### Shear modulus, lattice parameter b and mean nearest-neighbour distance of crystals of space group P2/m that contain sulfur: calculated values

Scope: 7 crystals of space group P2/m that contain sulfur. Quantities: shear modulus, lattice parameter b and mean nearest-neighbour distance. Method: SevenNet-l3i5+D3(BJ), run in SevenNet 0.13.0.

| crystal | shear modulus (GPa) | b (Å) | mean nearest-neighbour distance (Å) |
|---|---|---|---|
| TiPtS4 | 28 | 3.4688 | 2.396 |
| HfPtS4 | 26 | 3.5711 | 2.440 |
| PtSnS4 | 24 | 3.6173 | 2.441 |
| Hf3PtS8 | 24 | 3.5903 | 2.486 |
| Hf3TiS8 | 31 | 3.5490 | 2.488 |
| Bi4Se3S3 | 15 | 4.0782 | 2.815 |
| Bi4Te4SO | 15 | 4.1361 | 2.874 |

Crystals with a larger lattice parameter b mostly have a larger mean nearest-neighbour distance as well. One exception is PtSnS4 against Hf3TiS8: PtSnS4 has the larger lattice parameter b (3.6173 Å against 3.5490 Å), yet its mean nearest-neighbour distance is smaller (2.441 Å against 2.488 Å). The mean nearest-neighbour distance is largest for Bi4Te4SO, at 2.874 Å, and smallest for TiPtS4, at 2.396 Å.